Calculations with r2SCAN+D3(BJ) in the unnamed plane-wave code yield the band gap, volume per atom and static permittivity of 10 crystals of two elements, which the table collects.

```
crystal            band gap (eV)  volume per atom (Å³)  static relative permittivity
SiO2 (I-42d)               6.673                14.472                             4
SiN (Pnnm)                 2.055                12.354                             8
BP (wurtzite)              1.134                11.530                             9
AlP (zinc blende)          1.901                20.311                             9
AlAs (wurtzite)            2.130                22.577                            10
GaP (wurtzite)             1.767                19.978                            11
Ge3N4 (I-43d)              2.490                11.166                            11
WSe2 (P6_3/mmc)            1.119                20.519                            12
CaO (rock salt)            4.196                13.595                            14
TiO2 (P4_2/mnm)            2.228                10.320                           317
```

Of the crystals in the table, TiO2 has the highest static permittivity, 317, and SiO2 the lowest static permittivity, 4. In this table, the volume per atom and the static permittivity are not related in any clear way.